Survey of elastic constant C11, formation energy and mean nearest-neighbour distance in crystals of three elements

The table below lists the elastic constant C11, formation energy and mean nearest-neighbour distance of 9 crystals of three elements, all calculated with MACE-MPA-0 in MACE 0.3.16.

```
crystal            C11 (GPa)  formation energy (eV/atom)  mean nearest-neighbour distance (Å)
CoAg2Bi (Heusler)      49.98                        0.50                               2.9364
WSiC2 (R3m)           316.89                        0.19                               1.9224
GaIn2As3 (P3m1)        87.78                       -0.26                               2.5870
Ir2RuSi6 (P-3m1)      221.70                       -0.44                               2.4587
Tl3BrCl2 (P-6m2)       22.05                       -1.06                               3.3091
YScN2 (P4/nmm)        368.04                       -1.79                               2.2658
HfGeO4 (P-42_1m)      239.82                       -2.67                               1.9449
LiTaSe3 (R3c)          58.86                       -0.73                               2.5158
LiSiPb (P6_3/mmc)      40.95                        0.14                               2.9276
```

There is a general tendency for a higher elastic constant C11 to come with a smaller mean nearest-neighbour distance, with some exceptions. An exception to this trend shows up with CoAg2Bi and LiSiPb. Although CoAg2Bi has the higher elastic constant C11 of the two (49.98 GPa against 40.95 GPa), its mean nearest-neighbour distance is larger, at 2.9364 Å against 2.9276 Å. The highest elastic constant C11 belongs to YScN2 and the lowest elastic constant C11 to Tl3BrCl2, with 368.04 GPa and 22.05 GPa respectively.